### Calculated density of states near the Fermi level, mean nearest-neighbour distance, band gap and work function of films that contain phosphorus

For 9 films that contain phosphorus, the table gives the density of states near the Fermi level, mean nearest-neighbour distance, band gap and work function obtained from r2SCAN calculations in the unnamed code.

```
crystal,crystal structure,film,DOS within 0.2 eV of the Fermi level (states/eV per atom),mean nearest-neighbour distance (Å),band gap (eV),work function (eV)
LaIrP(110),I4_1md,4.4 Å,0.58,2.455,0.0,2.83
MgCu4P2(001),P4_2/mnm,3.7 Å,0.17,2.262,0.0,4.16
CaZnNiP2(100),I-4m2,5.8 Å,0.45,2.415,0.0,4.19
LaNi2P2(100),I4/mmm,7.9 Å,0.69,2.343,0.0,3.83
TaAsP(010),C2/m,5.0 Å,0.62,2.432,0.0,4.68
TaNbAsP(100),Imm2,6.7 Å,0.57,2.482,0.0,4.75
GaInP2(11-20),R-3m,7.5 Å,0.20,2.419,0.0,4.92
Sr2SnBiP2(110),P4mm,9.4 Å,0.34,2.682,0.0,3.65
ThNi2P2(100),P4/nmm,10.2 Å,0.50,2.376,0.0,3.99
```

Among these crystals, Sr2SnBiP2(110) has the largest mean nearest-neighbour distance, at 2.682 Å, while MgCu4P2(001) has the smallest, at 2.262 Å. For these crystals, knowing the density of states near the Fermi level says little about the mean nearest-neighbour distance.